Worked example: effective hole masses of crystals that contain aluminium

The effective hole masses of 13 crystals that contain aluminium appear in the table that follows. They come from calculations with PBE+D3, carried out in GPAW. It should be borne in mind that the atomic positions and cell shapes come from a prior relaxation with PBE. Unlike the other columns, the mean atomic mass needs no calculation beyond the formula itself.

\begin{tabular}{lrrr}
\hline
crystal & structure & hole mass (mₑ) & mean atomic mass (u) \\
\hline
AlGa3O6 & Cm & 3.397 & 33 \\
Ga3AlN4 & Pm & 0.478 & 37 \\
Al2Ga3InN6 & P3m1 & 0.703 & 38 \\
Al2AsP & Pm & 0.286 & 40 \\
Al3Ga2As2P3 & Cm & 0.241 & 46 \\
AlGa5P6 & Cm & 0.226 & 47 \\
Al7Sb2As2P3 & P1 & 0.319 & 48 \\
AlGa3In2P6 & C2 & 0.205 & 54 \\
Al7Sb4P3 & C2 & 0.289 & 55 \\
AlGaIn6P8 & P1 & 0.188 & 65 \\
AlGa3In2As3P3 & P1 & 0.132 & 65 \\
AlGaTlP3 & Imm2 & 0.159 & 66 \\
Al3Ga2InSb6 & C2 & 0.068 & 89 \\
\hline
\end{tabular}

Of all the crystals listed, AlGa3O6 has the largest effective hole mass (3.397 mₑ) and Al3Ga2InSb6 the smallest (0.068 mₑ). As a general tendency, where the mean atomic mass is higher, the effective hole mass is smaller. Compare Al7Sb4P3 with AlGa5P6: Al7Sb4P3 has the higher mean atomic mass, 55 u as against 47 u, and yet its effective hole mass (0.289 mₑ) is larger than that of AlGa5P6 (0.226 mₑ). Of the crystals listed, 9 contain phosphorus. Their mean effective hole mass is 0.227 mₑ, against 1.161 mₑ for the others. Calculations of this kind do not show whether all of these crystals can be made, and some of them exist only on paper.